Comparing crystals that contain hafnium by density, formation energy and volume per atom

In this example, VASP and PBE were used to calculate the density, formation energy and volume per atom for 10 crystals that contain hafnium, and the results are collected in the table below. Only the mean atomic mass is not calculated here. It is simply derived from the formula of each crystal.

\begin{tabular}{lrrrr}
\hline
crystal & density (g/cm³) & formation energy (eV/atom) & volume per atom (Å³) & mean atomic mass (u) \\
\hline
Ca2ZrHfO6 (Fm-3m) & 5.30 & -3.21 & 14.0 & 44.59 \\
Sr2HfTiO6 (C2/m) & 6.33 & -3.27 & 13.1 & 49.76 \\
ZrHfO4 (P-4m2) & 8.11 & -3.47 & 11.4 & 55.62 \\
Hf4H7O (P-43m) & 11.13 & -0.80 & 9.2 & 61.42 \\
ZrHf2TiN4 (P2/m) & 10.09 & -1.73 & 11.4 & 69.01 \\
Hf2TiNbN4 (Pmn2\_1) & 10.48 & -1.53 & 11.0 & 69.22 \\
Hf3VB4 (Pm) & 10.83 & -0.70 & 12.1 & 78.71 \\
Zr3HfSe8 (I-42m) & 6.15 & -1.08 & 24.4 & 90.33 \\
Hf4CN3 (Pm-3m) & 13.43 & -1.61 & 11.9 & 96.00 \\
Hf4AlGa (P4/nbm) & 11.18 & -0.34 & 20.1 & 135.11 \\
\hline
\end{tabular}

Next, compare density and mean atomic mass. In this table, a higher density usually goes along with a higher mean atomic mass. Not every pair follows it. Compare Hf4H7O and Zr3HfSe8: the density of Hf4H7O is 11.13 g/cm³, that of Zr3HfSe8 is 6.15 g/cm³, but for the mean atomic mass we find 61.42 u for Hf4H7O and 90.33 u for Zr3HfSe8, so the mean atomic mass of Hf4H7O is lower.

How can Zr3HfSe8 be less dense than Hf4H7O when its atoms are heavier? Each atom takes up more room, 24.4 Å³ against 9.2 Å³. Since density is mean atomic mass over volume per atom, that difference in volume is what decides it. Here is another way to group the data. Taking only the 4 crystals that contain zirconium, the mean density is 7.41 g/cm³. All the others give 10.56 g/cm³. Look at Hf4H7O next to Hf4AlGa. Both have about the same density (11.13 g/cm³ against 11.18 g/cm³), but the mean atomic mass is 61.42 u for Hf4H7O and 135.11 u for Hf4AlGa.